**Computed values for films with (100) faces: mean nearest-neighbour distance and surface energy**

This table gives calculated values of the mean nearest-neighbour distance and surface energy for 8 films with (100) faces. The calculations were carried out with MACE-MPA-0 in MACE 0.3.16.

```
crystal,crystal structure,film,mean nearest-neighbour distance (Å),surface energy (J/m²)
Fe3Ni2Pt(100),Cmmm,7.2 Å,2.506,2.251
HfSnO4(100),Cmmm,13.7 Å,2.050,0.870
ZrGeO4(100),Cmmm,9.9 Å,1.930,0.775
HfO2(100),P4_2/nmc,10.7 Å,2.037,1.007
Y2AlSi2(100),Immm,8.1 Å,2.679,1.327
NbAs2(100),C2/m,12.2 Å,2.629,1.414
Ca2CuCl2O2(100),I4/mmm,5.7 Å,2.326,0.885
VNiPt(100),Imm2,6.6 Å,2.490,2.256
```

Among the crystals in the table, Y2AlSi2(100) has the largest mean nearest-neighbour distance, at 2.679 Å, and ZrGeO4(100) the smallest, at 1.930 Å. As a rule, though not without exceptions, the crystals whose mean nearest-neighbour distance is larger are also those whose surface energy is higher. A case that does not fit is that of Y2AlSi2(100) and VNiPt(100). The mean nearest-neighbour distance is 2.679 Å for Y2AlSi2(100) and 2.490 Å for VNiPt(100), and the surface energy is 1.327 J/m² and 2.256 J/m², so the crystal with the larger mean nearest-neighbour distance here has the lower surface energy.